The values of density of states near the Fermi level and distance to the site's neighbours shown here for 10 point defects in crystals that contain indium come from PBE calculations carried out in the unnamed plane-wave code.

\begin{tabular}{lrrrr}
\hline
crystal & crystal structure & defect & DOS within 0.4 eV of the Fermi level (states/eV per atom) & mean distance to neighbours (Å) \\
\hline
In3Ag5 & P-3m1 & Pt-doped, cell of 32 atoms & 0.329 & 2.974 \\
InAg6Sn & Pmm2 & Ge-doped, cell of 32 atoms & 0.308 & 3.039 \\
InCoCuSb & Pmn2\_1 & 25\% As & 0.624 & 2.520 \\
GaInSbP & P3m1 & Te-doped, +2\% biaxial strain in the (0001) plane, cell of 36 atoms & 0.190 & 2.928 \\
In & hcp & Hg-doped, cell of 36 atoms & 0.499 & 3.376 \\
GaInTe2 & P4/mmm & 25\% Pb & 0.446 & 3.151 \\
In2Ni3Sb2 & Cm & 16.7\% Co & 0.554 & 2.645 \\
In2CO & P3m1 & N-doped, cell of 36 atoms & 0.178 & 2.208 \\
Ga2In2Sb3As & R3m & Pb-doped, cell of 32 atoms & 0.124 & 2.933 \\
AlIn & P4/mmm & Zn-doped, cell of 32 atoms & 0.475 & 3.041 \\
\hline
\end{tabular}

There is no clear trend linking the density of states near the Fermi level to the distance to the site's neighbours in this set. The density of states near the Fermi level ranges from 0.124 states/eV per atom for Pb-doped Ga2In2Sb3As up to 0.624 states/eV per atom for InCoCuSb with 25% As.